**Crystals that contain bromine: net spin moment per atom and volume per atom**

This entry holds the net spin moment per atom and volume per atom of 19 crystals that contain bromine, as calculated with rVV10 in the unnamed plane-wave code.

| crystal | structure | net moment per atom (μB) | volume per atom (Å³) |
|---|---|---|---|
| ScVBr6 | P-31m | 0.250 | 29.34 |
| DySnPBr | R3m | 1.061 | 29.02 |
| CdFeBr4 | C2/m | 0.667 | 27.47 |
| Cd2FeBr5Cl | P3m1 | 0.444 | 27.21 |
| FeBr3 | R-3 | 0.000 | 27.06 |
| MnBr2 | R-3m | 0.000 | 26.82 |
| MgMnBr2Cl2 | C2/m | 0.833 | 25.08 |
| FeBr2 | CdI2 type | 1.333 | 25.03 |
| CrCuBr4 | P2/m | 0.500 | 24.83 |
| CoBr2 | CdI2 type | 1.000 | 24.65 |
| MnZnBr2Cl2 | C2/m | 0.833 | 24.55 |
| MnCoBr2Cl2 | C2/m | 1.324 | 24.10 |
| Mn2AsBr | P3m1 | 0.001 | 23.51 |
| FeBrCl | P3m1 | 1.333 | 23.00 |
| FeBrCl | P-3m1 | 1.333 | 22.99 |
| CrSBr | Pmmn | 1.000 | 22.51 |
| CoSBr | Pmmn | 0.014 | 20.02 |
| MnBrN | P-6m2 | 1.329 | 18.82 |
| CuH12C4Br2N20 | P4nc | 0.026 | 10.78 |

Across these crystals, the volume per atom does not follow the net spin moment per atom in any obvious way. The largest volume per atom in the table belongs to ScVBr6 (29.34 Å³), the smallest to CuH12C4Br2N20 (10.78 Å³).